Table 1 gives calculated values of transverse speed of sound and longitudinal speed of sound for 12 crystals that contain selenium. The calculations used PET-OMat-S+D3(BJ) and were run in UPET 0.3.1. The column of mean atomic masses is derived from the formulas, not from the calculations.

```
crystal           structure  mean atomic mass (u)  transverse speed of sound (km/s)  longitudinal speed of sound (km/s)
ZnHg3Se4                 Cm                   123                             1.376                                 3.0
Cd4HgTeSe4               Cm                   109                             1.472                                 3.3
BaSe3                  Cmcm                    94                             1.264                                 2.6
Zn3HgSe4                 Cm                    89                             1.897                                 3.8
Zn3CdTe2SeS            P3m1                    84                             1.762                                 3.7
Sr4Se3S               Pm-3m                    77                             2.626                                 4.4
In5CuSe4S4             Cmm2                    77                             1.902                                 3.5
CsRbK2Se6                Cm                    77                             1.496                                 2.7
In4Cu4TeSe3S4            P1                    75                             1.970                                 4.0
TaCu3SeS3               R3m                    68                             2.177                                 3.8
Mg4Te2SeS                Pm                    58                             1.885                                 4.2
K2Se           antifluorite                    52                             1.660                                 3.5
```

In most cases, a higher longitudinal speed of sound goes with a higher transverse speed of sound. A counterexample is found in Mg4Te2SeS and TaCu3SeS3. With 4.2 km/s against 3.8 km/s, Mg4Te2SeS has the higher longitudinal speed of sound. With 1.885 km/s against 2.177 km/s, its transverse speed of sound is still lower than that of TaCu3SeS3.

Crystals that contain sulfur number 6 in this table. Their mean longitudinal speed of sound is 3.9 km/s, compared with 3.1 km/s for the others. At 4.4 km/s, the longitudinal speed of sound of Sr4Se3S is the highest in the set. At 2.6 km/s, that of BaSe3 is the lowest.